# Results for crystals that contain copper: bulk modulus and mean nearest-neighbour distance

This table gives calculated values of the bulk modulus and mean nearest-neighbour distance for 14 crystals that contain copper. The calculations used EAM and were carried out in LAMMPS.

| crystal | structure | bulk modulus (GPa) | mean nearest-neighbour distance (Å) |
|---|---|---|---|
| Co4Ni2Cu5Pt | Pmm2 | 155.6 | 2.50 |
| CoCu | Cm | 135.4 | 2.50 |
| Co2NiCu | P-6m2 | 157.6 | 2.50 |
| CoNiCu2 | P3m1 | 142.1 | 2.51 |
| CoNi2Cu6Pt3 | Pmm2 | 180.1 | 2.51 |
| Al3CuPt | P3m1 | 87.3 | 2.53 |
| Al3Cu4 | C2/m | 147.8 | 2.58 |
| Ti7CoCu8 | Pmm2 | 105.7 | 2.59 |
| Al2Cu4Pt | R3m | 97.6 | 2.60 |
| AlCu2Mo | F-43m | 103.0 | 2.64 |
| TiCu | P3m1 | 101.1 | 2.68 |
| CuAg | Pmmn | 110.8 | 2.70 |
| Mg2Cu3Au | R-3m | 102.0 | 2.72 |
| Al5Cu | R-3c | 91.5 | 2.81 |

The bulk modulus and the mean nearest-neighbour distance vary largely in opposite directions: a higher bulk modulus usually coincides with a smaller mean nearest-neighbour distance. CuAg and Al3CuPt do not follow the tendency. The bulk modulus is 110.8 GPa for CuAg and 87.3 GPa for Al3CuPt, so higher for CuAg, while the mean nearest-neighbour distance of CuAg (2.70 Å) is larger than that of Al3CuPt (2.53 Å).